Densities of states near the Fermi level, computed for crystals of space group P-3m1 that contain tin

VASP calculations with LDA supplied the densities of states near the Fermi level of the 6 crystals of space group P-3m1 that contain tin tabulated below. All structures were first relaxed with PBEsol. Being fixed by the formula, the mean atomic mass is listed for reference and was not calculated.

| crystal | DOS within 0.2 eV of the Fermi level (states/eV per atom) | mean atomic mass (u) |
|---|---|---|
| LiAuSn2 | 0.35 | 110.3 |
| CuAuSn2 | 0.32 | 124.5 |
| PdPt2Sn6 | 0.35 | 134.3 |
| ZnCu2SnO4 | 0.56 | 46.9 |
| Si2Sn | 0.31 | 58.3 |
| SiGeSn | 0.05 | 73.1 |

Across these crystals, densities of states near the Fermi level and mean atomic masses vary without evident connection. Between SiGeSn, at 0.05 states/eV per atom, and ZnCu2SnO4, at 0.56 states/eV per atom, lie all other densities of states near the Fermi level of the table.